### Density and volume per atom for a set of crystals that contain gold

The table below lists density and volume per atom for 7 crystals that contain gold. All values were calculated with PBE in the unnamed plane-wave code.

| crystal | density (g/cm³) | volume per atom (Å³) |
|---|---|---|
| AuBiCl4 (F-43m) | 6.5 | 23.3 |
| CuAuS3 (P4mm) | 5.5 | 21.6 |
| AuBCl (P-6m2) | 7.2 | 18.6 |
| Mg2AuW (P-6m2) | 10.1 | 17.6 |
| AuRh2 (I4/mmm) | 14.5 | 15.4 |
| Al2Au (F-43m) | 7.3 | 19.0 |
| Mg4Au (Cmmm) | 4.3 | 22.6 |

At the two ends of the volume per atom range sit AuBiCl4, with 23.3 Å³, and AuRh2, with 15.4 Å³. Crystals with a higher density tend to have a smaller volume per atom. AuBiCl4 and CuAuS3 go against this trend: AuBiCl4 has the higher density of the two (6.5 g/cm³ against 5.5 g/cm³), yet its volume per atom is larger (23.3 Å³ against 21.6 Å³). Density is mean atomic mass over volume per atom, so the heavier atoms of AuBiCl4 (91.29 u against 71.34 u for CuAuS3) make it the denser crystal despite its larger volume per atom.